Calculated work function and density of states near the Fermi level, films that contain oxygen

The table lists work function and density of states near the Fermi level for 20 films that contain oxygen. We compute all values with r2SCAN in VASP 6.6.1. We take structures that were relaxed beforehand with PBEsol, not with the method of these calculations.

| crystal | crystal structure | film | work function (eV) | DOS within 0.2 eV of the Fermi level (states/eV per atom) |
|---|---|---|---|---|
| Ti3O2(10-11) | R-3c | 4.2 Å | 2.9 | 0.668 |
| TiO(100) | C2/m | 16.7 Å | 3.2 | 0.499 |
| LiVO2(11-20) | R-3m | 6.9 Å | 3.3 | 0.525 |
| VAlO3(0001) | R-3 | 18.2 Å | 3.5 | 0.414 |
| Ag3CO3(010) | – | 9 Å, C at the surface | 4.5 | 0.374 |
| CoNiO2(11-20) | R-3m | 7.0 Å | 4.5 | 0.478 |
| TiCoO3(0001) | R-3 | 18.4 Å | 4.6 | 0.286 |
| HfWO4(100) | Cmmm | 13.5 Å | 4.7 | 0.304 |
| TiWO4(100) | Pmma | 7.9 Å | 4.7 | 0.180 |
| HfTiW2O8(010) | Cmmm | 10.3 Å | 4.7 | 0.476 |
| IrWO4(010) | Cmmm | 6.7 Å | 5.4 | 0.696 |
| MgCu2O3(010) | Pmmn | 9.3 Å | 5.4 | 0.562 |
| WMoO4(010) | Cmmm | 7.0 Å | 5.5 | 0.401 |
| VRuO4(010) | P2_1/c | 4.8 Å | 5.7 | 0.707 |
| Ce2SeO2(0001) | – | 12 Å, Se at the surface | 5.7 | 0.552 |
| RuO2(100) | rutile | 11.2 Å | 5.8 | 0.541 |
| VO2(100) | P4_2/mnm | 11.3 Å | 6.0 | 0.330 |
| WO2(100) | – | 10 Å, O at the surface | 6.0 | 0.378 |
| TiVO4(100) | Cmmm | 9.7 Å | 6.3 | 0.198 |
| AuO2(001) | I4_1/amd | 7.1 Å | 6.6 | 0.901 |

We find no clear link between the work function and the density of states near the Fermi level for these crystals. The work function is largest for AuO2(001) (6.6 eV) and smallest for Ti3O2(10-11) (2.9 eV). IrWO4(010) matches WMoO4(010) closely in work function (5.4 eV against 5.5 eV) but not in density of states near the Fermi level, where it has 0.696 states/eV per atom against 0.401 states/eV per atom.